Here we summarize PBE calculations in SIESTA of the mean nearest-neighbour distance, Fermi velocity and bulk modulus for 6 crystals of space group P-6m2. The column with the mean atomic mass needs no calculation, since it follows from the formula.

```
crystal  mean nearest-neighbour distance (Å)  mean Fermi velocity (×10⁵ m/s)  bulk modulus (GPa)  mean atomic mass (u)
LaPtSb                                  2.92                            3.66                86.2                 151.9
TiNbSi2                                 2.68                            5.65               147.9                  49.2
CdCu2Sn                                 2.60                            9.56                73.2                  89.6
TiMoSi2                                 2.59                            3.97               158.7                  50.0
TaNbN2                                  2.24                            4.33               331.8                  75.5
TaVN2                                   2.14                            2.88               326.6                  65.0
```

Crystals with a higher bulk modulus mostly have a smaller mean nearest-neighbour distance, though the trend is not strict. The trend does not hold for LaPtSb and CdCu2Sn. With 86.2 GPa against 73.2 GPa, LaPtSb has the higher bulk modulus, and still its mean nearest-neighbour distance, at 2.92 Å, is larger than that of CdCu2Sn, at 2.60 Å. The bulk modulus spans from 73.2 GPa for CdCu2Sn to 331.8 GPa for TaNbN2.